### Calculated surface energy and mean nearest-neighbour distance of films with (100) faces

The table below lists the surface energy and mean nearest-neighbour distance of 8 films with (100) faces, all calculated with PBE in VASP 6.6.1.

| crystal | crystal structure | film | surface energy (J/m²) | mean nearest-neighbour distance (Å) |
|---|---|---|---|---|
| Hf2Ag(100) | I4/mmm | 4.8 Å | 1.8 | 2.908 |
| Pd2Rh(100) | C2/m | 20.2 Å | 1.7 | 2.709 |
| ZnTeO4(100) | Pnma | 4.9 Å | 1.3 | 1.892 |
| PdSn(100) | Pnma | 9.3 Å | 1.1 | 2.705 |
| InNi2Sb(100) | Pmn2_1 | 5.7 Å | 1.1 | 2.527 |
| GaNi2Bi(100) | Pmn2_1 | 4.0 Å | 1.0 | 2.471 |
| InAg(100) | C2/m | 7.3 Å | 0.5 | 2.960 |
| Al2In3Sb3As2(100) | Imm2 | 4.4 Å | 0.4 | 2.624 |

The surface energy and the mean nearest-neighbour distance do not appear to be related in any clear way here. The mean nearest-neighbour distance is largest for InAg(100), at 2.960 Å, and smallest for ZnTeO4(100), at 1.892 Å.